The table lists the transverse speed of sound, minimum optical phonon frequency and Poisson's ratio of 10 crystals of three elements, calculated with GFN1-xTB in tblite.

| crystal | structure | transverse speed of sound (km/s) | min. optical phonon at Γ (cm⁻¹) | Poisson's ratio |
|---|---|---|---|---|
| Ti4C3N | Pm-3m | 5.133 | 225.16 | 0.28 |
| AlGa2P3 | I-4m2 | 3.416 | 87.39 | 0.27 |
| Al8As5P3 | Pm | 3.090 | 41.90 | 0.30 |
| Al3As2P | Cmc2_1 | 3.066 | 55.90 | 0.30 |
| Co3PtSi4 | Pm | 2.985 | 94.85 | 0.32 |
| ZrWS4 | Pc | 2.308 | 64.72 | 0.30 |
| In4AsP3 | I-42m | 2.165 | 44.12 | 0.34 |
| In3AsP2 | I-4m2 | 2.058 | 36.74 | 0.35 |
| SiGe3Sn2 | P3m1 | 1.888 | 20.19 | 0.37 |
| In5As4P | Cm | 1.681 | 21.93 | 0.37 |

A higher minimum optical phonon frequency mostly goes with a lower Poisson's ratio in this table. The tendency does not hold for Co3PtSi4 and Al8As5P3: Co3PtSi4 has the higher minimum optical phonon frequency, 94.85 cm⁻¹ against 41.90 cm⁻¹, but a higher Poisson's ratio, 0.32 against 0.30.